**Elastic constant C11 and volume per atom across crystals that contain aluminium**

This screening covered 13 crystals that contain aluminium. Their elastic constant C11 and volume per atom were computed with SevenNet-l3i5 in SevenNet and are collected in the table.

| crystal | structure | C11 (GPa) | volume per atom (Å³) |
|---|---|---|---|
| Cs2LiAlH6 | Fm-3m | 22.3 | 15.15 |
| LiAlNi4Se8 | F-43m | 89.0 | 19.46 |
| AlGa2In2As5 | R3m | 93.4 | 26.09 |
| Al3P2N | I-4m2 | 159.4 | 16.35 |
| Al2SnPbO6 | P-3m1 | 161.8 | 12.49 |
| Al3NiPtRh | P4mm | 196.4 | 13.54 |
| Al3NiPt | P3m1 | 215.9 | 15.03 |
| La2ScAlO6 | R3 | 229.9 | 13.62 |
| Zn3Al2O6 | R3m | 231.7 | 10.90 |
| YAlGa2O6 | R3 | 295.6 | 10.84 |
| Al2Pt9Ge | P-3m1 | 306.8 | 15.25 |
| ZrHfNbAlO8 | I-4 | 352.6 | 10.89 |
| ZrHfAlN3 | P3m1 | 406.1 | 10.91 |

There is a general trend for the elastic constant C11 to fall as the volume per atom rises, although it does not hold for every crystal. Al2Pt9Ge goes against the trend when set beside Al2SnPbO6. Its volume per atom is larger, 15.25 Å³ against 12.49 Å³, while its elastic constant C11 is higher, 306.8 GPa against 161.8 GPa.

Of all the crystals in the table, ZrHfAlN3 has the highest elastic constant C11 (406.1 GPa) and Cs2LiAlH6 has the lowest elastic constant C11 (22.3 GPa). Zn3Al2O6 and ZrHfAlN3 have nearly the same volume per atom (10.90 Å³ and 10.91 Å³), but their elastic constant C11 differs clearly: 231.7 GPa against 406.1 GPa.